Computed minimum optical phonon frequency and volume per atom in a set of crystals of three elements

The following values of minimum optical phonon frequency and volume per atom were obtained by calculation for 12 crystals of three elements. All calculations used rev-vdW-DF2 as implemented in CP2K.

| crystal | structure | min. optical phonon at Γ (cm⁻¹) | volume per atom (Å³) |
|---|---|---|---|
| K2PdCl4 | P4/mmm | 85 | 28.679 |
| BaAlGe | P-6m2 | 32 | 28.628 |
| GeSnSe2 | R3m | 52 | 25.956 |
| SrAlGe | P-6m2 | 19 | 25.628 |
| GePbP2 | I-42d | 50 | 24.546 |
| LiCdBi | P4/nmm | 39 | 24.161 |
| TaCdSe2 | P-6m2 | 27 | 23.714 |
| Y3TlC | Pm-3m | 79 | 23.485 |
| LaIrP | I4_1md | 84 | 20.795 |
| GeSn4C3 | Amm2 | 49 | 19.901 |
| NbMoS4 | P-6m2 | 30 | 18.785 |
| Sc3PbC | Pm-3m | 123 | 18.763 |

Among these crystals the minimum optical phonon frequency is highest for Sc3PbC (123 cm⁻¹) and lowest for SrAlGe (19 cm⁻¹). The volume per atom does not follow the minimum optical phonon frequency in any evident way here. A mean minimum optical phonon frequency of 84 cm⁻¹ is found for the 3 crystals that contain carbon, and one of 46 cm⁻¹ for the others.